# Computed density of states near the Fermi level and formation energy for crystals of space group I4/mmm

Table 1 lists the density of states near the Fermi level and formation energy of 13 crystals of space group I4/mmm, calculated at the r2SCAN level with VASP 6.6.1. Only the mean atomic mass is derived from the formula, not from the calculations. Not all of these crystals are necessarily accessible, since calculations of this kind do not address whether they can be made, and some exist only on paper.

```
crystal     DOS within 0.2 eV of the Fermi level (states/eV per atom)  formation energy (eV/atom)  mean atomic mass (u)
Ba2CuCl2O2                                                       0.13                       -2.36                 63.01
Ba3SnO4                                                          0.20                       -2.22                 74.34
Zr4CrC2N3                                                        0.24                       -1.38                 48.29
TaPt2                                                            0.38                       -0.81                190.37
ScPd7As2                                                         0.40                       -0.62                 93.97
ZrPd7As2                                                         0.41                       -0.58                 98.60
In4Ni                                                            0.43                       -0.01                103.59
Ta2NbW5                                                          0.43                       -0.09                171.75
TiTa2V2C5                                                        0.48                       -0.70                 57.17
TiGa2                                                            0.58                       -0.22                 62.44
AlNi2                                                            0.61                       -0.44                 48.12
Ni4CuSn2Sb                                                       0.62                        0.27                 82.19
Ti2AlCu                                                          1.08                       -0.26                 46.57
```

Among the crystals listed, the highest density of states near the Fermi level is found for Ti2AlCu, at 1.08 states/eV per atom, while Ba2CuCl2O2 has the lowest, at 0.13 states/eV per atom. Crystals with a higher density of states near the Fermi level tend to have a higher formation energy as well. Exceptions do occur. AlNi2 has a higher density of states near the Fermi level than In4Ni (0.61 states/eV per atom against 0.43 states/eV per atom), yet its formation energy is lower (-0.44 eV/atom against -0.01 eV/atom). In TiTa2V2C5 and ZrPd7As2 we find one more exception: TiTa2V2C5 has the higher density of states near the Fermi level (0.48 states/eV per atom vs. 0.41 states/eV per atom), while its formation energy is lower (-0.70 eV/atom vs. -0.58 eV/atom). Of the crystals in the table, 3 contain titanium. Their mean density of states near the Fermi level is 0.71 states/eV per atom, whereas that of the others is 0.39 states/eV per atom.